Computed mean nearest-neighbour distance and work function of sheets that contain tantalum

The values in this table are mean nearest-neighbour distance and work function for 12 sheets that contain tantalum, calculated in VASP at the rev-vdW-DF2 level.

| crystal | form | mean nearest-neighbour distance (Å) | work function (eV) |
|---|---|---|---|
| Ta2Te | single layer | 2.883 | 4.047 |
| HfTaTe2S2 | single layer | 2.602 | 4.745 |
| TaCrTe4 | single layer | 2.711 | 4.842 |
| TaSe2 | single layer | 2.604 | 4.868 |
| TaTe2 | 2 layers | 2.749 | 4.968 |
| TaMoTe4 | single layer | 2.751 | 5.170 |
| TaCrSe4 | single layer | 2.519 | 5.279 |
| Ta2PdSe6 | single layer | 2.540 | 5.281 |
| TaSnSe4 | single layer | 2.627 | 5.568 |
| TaSnSeS3 | 2 layers | 2.495 | 5.589 |
| TaS2 | 3 layers | 2.476 | 6.151 |
| TaMoO4 | 2 layers | 2.053 | 7.548 |

In most cases, a crystal whose work function is larger has a mean nearest-neighbour distance that is smaller. The trend does not hold everywhere. TaMoTe4 has a larger work function than HfTaTe2S2 (5.170 eV vs. 4.745 eV), and still its mean nearest-neighbour distance (2.751 Å) is larger than that of HfTaTe2S2 (2.602 Å). The largest mean nearest-neighbour distance in the table belongs to Ta2Te (2.883 Å), and the smallest to TaMoO4 (2.053 Å).